## Computed minimum direct gaps of crystals that contain zirconium

Using HSE06 in VASP 6.6.1, we calculated the minimum direct gaps of 13 crystals that contain zirconium, which the table below summarizes. The geometries entering these calculations had been relaxed with r2SCAN. The mean atomic mass follows from the formula alone and does not depend on the calculations. Some of these crystals exist only on paper, and calculations of this kind cannot show whether all of them can be made.

```
crystal           structure  minimum direct gap (eV)  mean atomic mass (u)
ZrHf3O8                Amm2                    6.183                 62.89
BaZrO3     cubic perovskite                    4.989                 55.31
LaZrNO2          I2_12_12_1                    3.689                 55.23
ZrHf2GeO8              C2/m                    4.058                 54.07
ZrHf2TiO8                P2                    4.621                 52.01
ZrHf2TiO8              C2/m                    4.126                 52.01
SrZrO3     cubic perovskite                    5.283                 45.37
ZrHfGe2O8                Pm                    5.816                 45.25
ZrO2               I4_1/amd                    5.794                 41.07
KScZr2O6               Amm2                    5.540                 36.25
CaZrO3     cubic perovskite                    5.345                 35.86
ZrTiSi2O8              Immm                    2.911                 26.94
ZrSi3O8                Immm                    5.025                 25.29
```

Of the crystals in the table, ZrHf3O8 has the largest minimum direct gap (6.183 eV) and ZrTiSi2O8 the smallest minimum direct gap (2.911 eV). No systematic trend connects the minimum direct gap with the mean atomic mass in the table. In the series CaZrO3 5.345 eV, SrZrO3 5.283 eV, BaZrO3 4.989 eV, the minimum direct gap falls at each step down the group.